# A comparison of ionisation energy and band gap in sheets that contain indium

Listed below are the ionisation energy and band gap of 7 sheets that contain indium, as obtained from calculations at the PBE+D3 level with CP2K 2026.2. All structures were first relaxed using PBE+D3(BJ), and the present calculations were performed on these relaxed structures.

```
crystal                          form  ionisation energy (eV)  band gap (eV)
InClO                    single layer                   7.734          2.647
GaInS2                       2 layers                   6.017          1.524
InSe                         4 layers                   5.462          1.265
In2S3                    single layer                   6.916          1.084
InTe          turned 180°, Te over In                   5.054          0.966
InCuP2Se6                    2 layers                   5.772          0.753
In2Sb2Te3Se3                 2 layers                   5.364          0.365
```

- In the majority of cases, the crystals of larger band gap are also those of higher ionisation energy.
- An exception is GaInS2. Its band gap (1.524 eV) is larger than that of In2S3 (1.084 eV), yet its ionisation energy, 6.017 eV, is lower than the 6.916 eV of In2S3.
- Of all entries, InClO has the largest band gap and In2Sb2Te3Se3 the smallest band gap, at 2.647 eV and 0.365 eV respectively.